The volume per atom, effective electron mass, Young's modulus and transverse speed of sound given here for 11 crystals that contain sulfur are computed values. They come from r2SCAN calculations carried out with VASP 6.6.1.

```
crystal	structure	volume per atom (Å³)	electron mass (mₑ)	Young's modulus (GPa)	transverse speed of sound (km/s)
HfS2	Pca2_1	19.63	0.826	131.9	2.7
PdPt3S4	Fmmm	18.72	0.802	88.7	1.9
Sn4S7O	R3m	22.43	0.446	80.8	2.7
InS	Pnnm	24.87	0.367	48.5	2.0
AlGaAg2S4	I-42m	21.26	0.220	59.7	2.3
AlCdPS	R3m	22.48	0.198	86.5	3.0
MgHgS2	P-4m2	24.25	0.181	47.7	1.9
InAgS2	I-42d	24.59	0.130	41.4	1.8
Cd2SeS	P3m1	27.16	0.121	43.0	1.7
CdHgS2	P-4m2	25.82	0.074	43.4	1.6
GaAgHg2SeS3	Cm	24.57	0.066	44.9	1.6
```

Splitting the table helps here. The 3 crystals that contain mercury average 1.7 km/s in transverse speed of sound, and the rest average 2.3 km/s. Crystals with a higher transverse speed of sound tend to have a higher Young's modulus. The trend is not strict. The trend does not hold for AlGaAg2S4 and PdPt3S4. AlGaAg2S4 has a higher transverse speed of sound than PdPt3S4 (2.3 km/s and 1.9 km/s). Its Young's modulus of 59.7 GPa is still lower than the 88.7 GPa of PdPt3S4.